Calculated formation energy and density of states near the Fermi level of crystals of space group P6_3/mmc

We calculate the formation energy and density of states near the Fermi level of 9 crystals of space group P6_3/mmc with PBE, using GPAW, and collect the values in the table below. The formula fixes the mean atomic mass, so this column does not depend on the calculations.

| crystal | mean atomic mass (u) | formation energy (eV/atom) | DOS within 0.2 eV of the Fermi level (states/eV per atom) |
|---|---|---|---|
| GaIr3 | 162 | -0.0303 | 0.98 |
| Mn3Ir | 89 | -0.1615 | 1.10 |
| Cr2AlC | 36 | -0.2067 | 0.85 |
| WMoN2 | 77 | -0.2705 | 0.36 |
| Nb2InC | 78 | -0.5032 | 0.45 |
| Nb2AlC | 56 | -0.5964 | 0.41 |
| NbP | 62 | -0.5976 | 0.52 |
| Nb2GaC | 67 | -0.6095 | 0.43 |
| Hf2PbC | 144 | -0.6588 | 0.38 |

The density of states near the Fermi level is highest for Mn3Ir, at 1.10 states/eV per atom, and lowest for WMoN2, at 0.36 states/eV per atom. The formation energy and the density of states near the Fermi level largely go together: a higher formation energy usually comes with a higher density of states near the Fermi level. WMoN2 and NbP go against this tendency: WMoN2 has the higher formation energy (-0.2705 eV/atom against -0.5976 eV/atom), yet its density of states near the Fermi level is lower (0.36 states/eV per atom against 0.52 states/eV per atom).